Calculations with vdW-DF-cx in SIESTA supply the work function, maximum atomic spin moment and density of states near the Fermi level of the 7 films with (110) faces gathered in the following table. Before these calculations, the structures were relaxed with another method, PBEsol.

| crystal | crystal structure | film | work function (eV) | max. spin moment of an atom (μB) | DOS within 0.2 eV of the Fermi level (states/eV per atom) |
|---|---|---|---|---|---|
| Mn2CoGe(110) | F-43m | 4.0 Å | 4.12 | 3.809 | 0.8 |
| FeNi(110) | – | 9 Å, Fe at the surface | 4.43 | 2.916 | 0.8 |
| InCo(110) | CsCl type | 8.7 Å | 4.46 | 0.625 | 1.1 |
| MnAlFe2(110) | Heusler | 7.9 Å | 4.67 | 1.978 | 1.3 |
| Al2FeIr(110) | Heusler | 8.3 Å | 4.72 | 2.143 | 0.9 |
| MnGaCo2(110) | Heusler | 4.0 Å | 4.51 | 3.204 | 1.2 |
| Nb4CrN5(110) | I4/mmm | 8.6 Å | 3.16 | 2.538 | 0.5 |

As a rule, the density of states near the Fermi level tends to be higher where the work function is larger. One exception is Al2FeIr(110): its work function is larger than that of MnGaCo2(110) (4.72 eV against 4.51 eV), yet its density of states near the Fermi level, 0.9 states/eV per atom, is lower than that of MnGaCo2(110), 1.2 states/eV per atom.